Calculated minimum direct gap, electron affinity and ionisation energy of films with (010) faces

The calculations used PBE in SIESTA 5.4.2 and cover 10 films with (010) faces. For each, the table gives the minimum direct gap, electron affinity and ionisation energy. The crystal structures had been relaxed beforehand with a different method, PBEsol.

| crystal | crystal structure | film | minimum direct gap (eV) | electron affinity (eV) | ionisation energy (eV) |
|---|---|---|---|---|---|
| Au2O3(010) | Fdd2 | 12.8 Å | 0.268 | 6.1 | 6.3 |
| CoAs2(010) | P2_1/c | 5.8 Å | 0.352 | 4.6 | 4.8 |
| Ga2InP3(010) | Imm2 | 17.7 Å | 1.604 | 4.2 | 5.1 |
| Ge4Te2SeS(010) | Cm | 10.0 Å | 0.799 | 4.0 | 4.7 |
| Si2GeC(010) | Cm | 3.5 Å | 0.971 | 3.9 | 4.8 |
| Ga2S3(010) | Cc | 9.6 Å | 2.067 | 3.9 | 6.0 |
| HfGeO4(010) | P2_1/m | 3.9 Å | 4.670 | 2.7 | 7.4 |
| Ba2LaNbO6(010) | C2/m | 9.1 Å | 2.276 | 2.5 | 4.7 |
| Ba2Bi2Se3O2(010) | C2/m | 4.2 Å | 2.479 | 2.4 | 4.8 |
| BaCSNCl(010) | P2_1/m | 4.6 Å | 4.334 | 2.1 | 6.4 |

In most cases, the crystals with the larger minimum direct gap have the smaller electron affinity. The tendency does not hold for HfGeO4(010) and Ba2Bi2Se3O2(010). Although HfGeO4(010) has a larger minimum direct gap, 4.670 eV compared with 2.479 eV, its electron affinity of 2.7 eV is larger than the 2.4 eV of Ba2Bi2Se3O2(010). HfGeO4(010) shows the largest minimum direct gap, 4.670 eV. At the other end, Au2O3(010) has the smallest minimum direct gap, 0.268 eV.